## Calculated density and minimum optical phonon frequency of crystals that contain yttrium

The table below lists the density and minimum optical phonon frequency of 11 crystals that contain yttrium. All values were calculated with PET-OMat-S using UPET.

```
crystal        structure  density (g/cm³)  min. optical phonon at Γ (cm⁻¹)
LaYSc8Ga2N12        C2/m            5.036                             -233
YNbO4             I4_1md            4.994                              -89
Na2YBiSb          P4/nmm            5.170                              -45
YNiPb3              Cmmm            9.599                              -45
YScIr4             F-43m           14.243                               30
Ba4Y2ScAlSe10         Cm            4.805                               32
YScGaN3             P3m1            5.669                               77
YScIn2N4            P4mm            6.620                               93
YGaN2               P3m1            5.111                              115
YOF                 R-3m            5.128                              132
YRu2Si2           I4/mmm            6.896                              135
```

No clear connection between the density and the minimum optical phonon frequency can be seen among the crystals listed. The phonon frequencies below follow the usual convention: imaginary frequencies are written as negative numbers. Any negative value therefore tells us that this form of the structure is not stable. These results do not establish that each crystal can be made. A few of them exist only as entries on paper.